Listed below are the surface energy and mean nearest-neighbour distance of 18 films that contain gallium, as calculated with PET-OMAD-S using UPET 0.3.1.

```
crystal,crystal structure,film,surface energy (J/m²),mean nearest-neighbour distance (Å)
GaInTeS(100),Pmn2_1,8.2 Å,0.24,2.5732
GaCuTe2(110),I-42d,4.2 Å,0.34,2.5292
GaInBiAs(11-20),R3m,13.2 Å,0.41,2.5675
Ga2SbAs(11-20),R3m,6.3 Å,0.54,2.4943
NaGa4(100),I4/mmm,6.3 Å,0.60,2.6811
Ga2In2AsP3(11-20),R3m,8.2 Å,0.63,2.4065
Ga2InP3(10-10),P6_3mc,6.8 Å,0.65,2.3507
GaInS3(001),C2/m,14.0 Å,0.71,2.3420
Al2GaAs3(100),Imm2,8.1 Å,0.73,2.4392
Al2GaIn3As3P3(010),Cm,18.4 Å,0.73,2.4209
GaP(10-10),wurtzite,6.7 Å,0.75,2.2925
YGa2(11-20),P6/mmm,8.5 Å,1.23,2.6740
GaIn3N4(11-20),R3m,6.9 Å,1.38,2.0214
ScZrGa2(110),Pmmm,4.8 Å,1.46,2.8065
TaNbGa6(010),C2/m,7.7 Å,1.51,2.5976
MgZrGaRu(110),F-43m,6.8 Å,1.51,2.7047
AlGaO3(11-20),R3c,4.9 Å,1.68,1.8364
GaN(10-10),wurtzite,8.3 Å,1.69,1.8763
```

No clear relation between the surface energy and the mean nearest-neighbour distance is apparent in this table.